Minimum direct gap and effective electron mass computed for a set of crystals that contain oxygen

The table lists minimum direct gap and effective electron mass for 10 crystals that contain oxygen, calculated with PBEsol in FLEUR. Structural relaxation was carried out in advance with PBE, and the values were calculated for those structures. The mean atomic mass depends only on the formula of a crystal and is therefore not part of the calculated results.

```
crystal            mean atomic mass (u)  minimum direct gap (eV)  electron mass (mₑ)
Ba4PbO5 (I4/mmm)                     84                      1.2               0.281
Li7AgO4 (P-43m)                      18                      2.5               0.529
SrHfO3 (Imma)                        63                      4.0               0.582
Al3InO6 (R3)                         29                      3.5               0.341
Mg2Zn3O5 (R3m)                       32                      1.2               0.213
MgZnIn4O8 (F-43m)                    48                      1.4               0.194
AlInO3 (I4/mcm)                      38                      0.7               0.200
AgBiO2 (C2/c)                        87                      1.5               0.466
HfSnO4 (Cmmm)                        60                      2.1               0.314
AlInO3 (P6_3/mmc)                    38                      2.4               0.254
```

The minimum direct gap ranges from 0.7 eV for AlInO3 (I4/mcm) to 4.0 eV for SrHfO3. As a rule, though not without exceptions, the minimum direct gap is larger for crystals whose effective electron mass is larger. A departure from this pattern is seen for AgBiO2 and AlInO3 (P6_3/mmc). Their effective electron masses are 0.466 mₑ and 0.254 mₑ, so AgBiO2 has the larger effective electron mass, but the minimum direct gaps are 1.5 eV and 2.4 eV, so the minimum direct gap of AgBiO2 is smaller.